For 6 crystals that contain phosphorus we calculated the formation energy and volume per atom with MACE-MPA-0 in MACE, and the table collects those values.

| crystal | structure | formation energy (eV/atom) | volume per atom (Å³) |
|---|---|---|---|
| NbMnP2 | P-3m1 | −0.748 | 14.241 |
| SrLi4P2 | R-3m | −0.841 | 17.930 |
| Cd3P2 | Ia-3 | −0.052 | 24.501 |
| In3AsP2 | I-4m2 | −0.237 | 27.611 |
| Sn3P2 | Pn-3m | 0.276 | 28.304 |
| BaP2C | R-3m | −0.029 | 33.340 |

Among these crystals, Sn3P2 has the highest formation energy, 0.276 eV/atom, while SrLi4P2 has the lowest, −0.841 eV/atom. A crystal with a higher formation energy here usually also has a larger volume per atom, though it isn't a strict rule. Against the trend, NbMnP2 has a higher formation energy than SrLi4P2, −0.748 eV/atom against −0.841 eV/atom, and a volume per atom that is smaller, 14.241 Å³ against 17.930 Å³.